# Calculated lattice parameter a and lattice parameter b of crystals of space group Immm that contain palladium

The table lists the lattice parameter a and lattice parameter b of 8 crystals of space group Immm that contain palladium, calculated with r2SCAN in VASP.

| crystal | a (Å) | b (Å) |
|---|---|---|
| Co2NiPd2Si10 | 3.83 | 5.64 |
| Co2Pd3Si10 | 3.89 | 5.61 |
| Sr2PdSe3 | 4.20 | 4.91 |
| Sr2PdS3 | 4.07 | 4.67 |
| Ba2PdO3 | 3.84 | 4.10 |
| PdPb2O3 | 3.58 | 4.04 |
| Sr2PdO3 | 3.54 | 4.00 |
| VPd2 | 2.72 | 3.77 |

The lattice parameter b and the lattice parameter a tend to rise together. Where the lattice parameter b is larger, the lattice parameter a is mostly larger. Co2NiPd2Si10 departs from the tendency relative to Sr2PdS3: a larger lattice parameter b (5.64 Å against 4.67 Å) with a smaller lattice parameter a (3.83 Å against 4.07 Å). The lattice parameter a ranges from 2.72 Å for VPd2 to 4.20 Å for Sr2PdSe3.